## Table: formation energy and mean nearest-neighbour distance for crystals that contain gallium

We look at 10 crystals that contain gallium in this table. The columns hold the formation energy and mean nearest-neighbour distance. Every value was calculated with the unnamed code using r2SCAN.

```
crystal               formation energy (eV/atom)  mean nearest-neighbour distance (Å)
Al2Ga3As5 (R3m)                          -0.5277                                 2.45
LuAl2GaO6 (R3)                           -3.0491                                 1.92
Hf2GaC (R-3m)                            -0.8533                                 2.43
ThGaSi (I-4m2)                           -0.6532                                 2.66
Ga2Pt (antifluorite)                     -0.6341                                 2.57
Ga2AsP (R-3m)                            -0.0382                                 2.58
ScGaO3 (R3c)                             -2.9232                                 1.96
BaAlGaO4 (P6_3)                          -2.8731                                 1.92
GaInO3 (R-3c)                            -1.8463                                 1.99
ScGaN2 (Pmmn)                            -1.1553                                 2.13
```

A rough rule holds in this set. A larger mean nearest-neighbour distance tends to come with a higher formation energy. Treat it as a tendency only. The trend does not hold for every pair. Compare ThGaSi with Al2Ga3As5. The mean nearest-neighbour distance of ThGaSi is 2.66 Å, that of Al2Ga3As5 is 2.45 Å. But the formation energy of ThGaSi is lower, at -0.6532 eV/atom against -0.5277 eV/atom.